Crystals that contain indium: density and Fermi velocity

Here the density and Fermi velocity of 15 crystals that contain indium are shown. Each value was calculated in SIESTA 5.4.2, with LDA as the method.

```
crystal    structure  density (g/cm³)  mean Fermi velocity (×10⁵ m/s)
InAlSb2         R-3m            6.383                            7.86
InMo3         P4/mmm           10.160                            3.31
InAuSe2         R-3m            9.008                            6.18
In2AsN           R3m            6.272                            3.90
LiInAg2      Heusler            8.420                           12.98
InTe       CsCl type            7.409                            8.11
NaIn           Fd-3m            4.947                            7.56
InPt3     Cu3Au type           18.578                            4.02
InBi       NiAs type            9.112                            8.50
InBC           P-6m2            6.495                            8.48
InS         wurtzite            4.590                            4.23
In3Ag         I4/mmm            8.587                           13.06
LiIn           Fd-3m            5.385                            6.11
InTe     zinc blende            4.938                            4.19
InNi2Cu        F-43m            9.934                            5.92
```

In this table, density and Fermi velocity are not related in any clear way. Clearly different values of Fermi velocity are obtained for InAlSb2 (7.86 ×10⁵ m/s) and In2AsN (3.90 ×10⁵ m/s), even though their density is nearly the same (6.383 g/cm³ and 6.272 g/cm³).